**Mean nearest-neighbour distance, density and maximum zone-centre phonon frequency without LO shift of crystals of three elements**

Calculations with PET-MAD-S 1.6+D3(BJ) in UPET give the mean nearest-neighbour distance, density and maximum zone-centre phonon frequency without LO shift of the 9 crystals of three elements shown in the table.

```
crystal                mean nearest-neighbour distance (Å)  density (g/cm³)  max. phonon at Γ, no LO shift (cm⁻¹)
Cs2HgTe2 (Pbam)                                     3.1086              5.0                                211.64
Bi4Sb2Te9 (Cm)                                      3.0580              7.2                                164.75
ZrPtSi (half-Heusler)                               2.6337              9.3                                280.01
Hf2Se3S (P3m1)                                      2.6229              7.1                                301.45
Ag5Br4F (I4/mmm)                                    2.5571              6.3                                227.01
In4SeS3 (P3m1)                                      2.5522              4.9                                295.60
Ga8As7P (P3m1)                                      2.4233              5.2                                360.95
CaGeF4 (P4/nmm)                                     2.1096              4.0                                531.46
Hf3Si3N8 (P-6)                                      1.8206              6.5                                992.21
```

- The maximum zone-centre phonon frequency without LO shift is highest for Hf3Si3N8 and lowest for Bi4Sb2Te9, at 992.21 cm⁻¹ and 164.75 cm⁻¹ respectively.
- Crystals with a larger mean nearest-neighbour distance tend to have a lower maximum zone-centre phonon frequency without LO shift.
- An exception: Cs2HgTe2 has a larger mean nearest-neighbour distance than Bi4Sb2Te9 (3.1086 Å and 3.0580 Å), but the maximum zone-centre phonon frequency without LO shift of Cs2HgTe2, 211.64 cm⁻¹, is higher than that of Bi4Sb2Te9, 164.75 cm⁻¹.